Below are the maximum gap near the Fermi level and distance to the site's neighbours of 7 point defects in crystals that contain gallium. None of these numbers comes from experiment. They were all calculated in the unnamed code at the r2SCAN level.

```
crystal,crystal structure,defect,max. gap near the Fermi level (eV),mean distance to neighbours (Å)
GaAlP2,R3m,"N-doped, cell of 28 atoms",0.89,1.961
Al2GaInO6,R3,"Mo-doped, cell of 40 atoms",2.46,2.096
GaInF6,R-3,"Cd-doped, cell of 32 atoms",5.01,2.146
AlGa3P4,P-43m,"Si-doped, cell of 32 atoms",1.84,2.283
Sc2GaIn2N5,Cm,"C-doped, cell of 30 atoms",1.54,2.287
GaAlAs2,Pmn2_1,"S-doped, cell of 32 atoms",1.51,2.466
GaP,zinc blende,3.7% Bi,1.62,2.591
```

For Cd-doped GaInF6 the maximum gap near the Fermi level is 5.01 eV. No crystal in the table goes above that. For N-doped GaAlP2 it is 0.89 eV, and none goes below. In this table, knowing the distance to the site's neighbours of a crystal tells you little about its maximum gap near the Fermi level. The two are not clearly linked.